For 13 crystals of space group Fm-3m that contain fluorine, we collect here the density, band gap and lattice parameter a as calculated with PBEsol using ABINIT 10.8.3.

| crystal | density (g/cm³) | band gap (eV) | a (Å) |
|---|---|---|---|
| NaLi7F8 | 2.7 | 8.4 | 8.2002 |
| Na2LiScF6 | 2.8 | 6.1 | 7.9274 |
| KNa2ScF6 | 2.3 | 5.2 | 8.8845 |
| Cs2YAgF6 | 5.0 | 3.2 | 9.1787 |
| Cs2InAgF6 | 5.5 | 1.9 | 9.0165 |
| Na2ScAgF6 | 3.2 | 1.9 | 8.6598 |
| Na2ScCuF6 | 3.2 | 0.0 | 8.2714 |
| K2CrF6 | 2.9 | 0.0 | 8.1981 |
| Rb2CrF6 | 3.6 | 0.0 | 8.5190 |
| Na2PbClF6 | 3.3 | 0.0 | 9.3676 |
| K2PbClF6 | 3.4 | 0.0 | 9.4597 |
| Rb2PbClF6 | 4.1 | 0.0 | 9.5277 |
| Cs2PbClF6 | 4.6 | 0.0 | 9.6392 |

The lattice parameter a and the density tend to rise together, with a larger lattice parameter a generally accompanied by a higher density. KNa2ScF6 does not fit this tendency: its lattice parameter a is larger than that of Na2ScCuF6 (8.8845 Å against 8.2714 Å), yet its density is lower (2.3 g/cm³ against 3.2 g/cm³). Of the crystals in the table, 4 contain lead. Their mean lattice parameter a is 9.4985 Å, against 8.5395 Å for the others. The largest lattice parameter a in the table belongs to Cs2PbClF6 (9.6392 Å), and the smallest to Na2LiScF6 (7.9274 Å). For the series Na2PbClF6 9.3676 Å, K2PbClF6 9.4597 Å, Rb2PbClF6 9.5277 Å, Cs2PbClF6 9.6392 Å, where only one element changes down a group, the lattice parameter a goes up at every step.